Calculated band gaps for crystals of space group R3m that contain selenium

For 9 crystals of space group R3m that contain selenium, we calculated the band gaps with LAK, using VASP. The results are collected in the table that follows. The atomic positions and cell shapes come from an earlier relaxation with PBE+D3(BJ), a different method from the one used for the values themselves. The mean atomic mass in the table is not a result of the calculations. It follows directly from the chemical formula.

```
crystal,mean atomic mass (u),band gap (eV)
ZrSeS,67.42,0.4
Ga2In2Se3S,79.76,1.1
Sb2TeSeS,96.43,0.5
TaReSe2S2,98.20,0.0
ReSeS,99.08,0.0
AlBiTeSe2,104.30,0.8
ScBiTeSe2,107.90,1.1
GaBiTeSe2,112.85,0.3
InBiTeSe2,121.87,0.7
```

In this table, the mean atomic mass and the band gap show no clear relation to each other. Going down a group of the periodic table for one element, as in AlBiTeSe2 0.8 eV, GaBiTeSe2 0.3 eV, InBiTeSe2 0.7 eV, the band gap changes without a uniform trend.

Whether every crystal listed here can actually be made is a question these calculations do not answer, and some of them have so far existed only in theory.